Computed mean nearest-neighbour distance, effective hole mass and effective electron mass for a set of crystals of two elements

The following table gives calculated values for the mean nearest-neighbour distance, effective hole mass and effective electron mass of 15 crystals of two elements. The calculations were carried out in CP2K with PBE+D4.

| crystal | structure | mean nearest-neighbour distance (Å) | hole mass (mₑ) | electron mass (mₑ) |
|---|---|---|---|---|
| CdSe5 | Pmn2_1 | 2.439 | 0.64 | 0.65 |
| RbH | rock salt | 2.976 | 0.91 | 0.48 |
| SiO2 | rutile | 1.769 | 1.29 | 0.45 |
| Li2S | antifluorite | 2.441 | 0.72 | 0.40 |
| Al2O3 | R3m | 1.867 | 0.78 | 0.36 |
| BP | wurtzite | 1.942 | 0.37 | 0.34 |
| NaBr | rock salt | 2.978 | 1.00 | 0.32 |
| SeS2 | C2 | 2.153 | 0.40 | 0.31 |
| BP | zinc blende | 1.949 | 0.28 | 0.30 |
| BAs | zinc blende | 2.066 | 0.24 | 0.29 |
| CdS | wurtzite | 2.539 | 0.34 | 0.13 |
| CdS | zinc blende | 2.552 | 0.28 | 0.12 |
| CdTe | wurtzite | 2.829 | 0.17 | 0.06 |
| CdSe | zinc blende | 2.657 | 0.15 | 0.05 |
| GaAs | zinc blende | 2.461 | 0.06 | 0.02 |

In most cases, a crystal whose effective electron mass is larger also has an effective hole mass that is larger. The tendency does not hold for every pair. Compare CdSe5 and NaBr: CdSe5 has the larger effective electron mass (0.65 mₑ against 0.32 mₑ), while its effective hole mass is smaller (0.64 mₑ against 1.00 mₑ). Of the crystals in the table, CdSe5 has the largest effective electron mass, 0.65 mₑ, and GaAs has the smallest, 0.02 mₑ.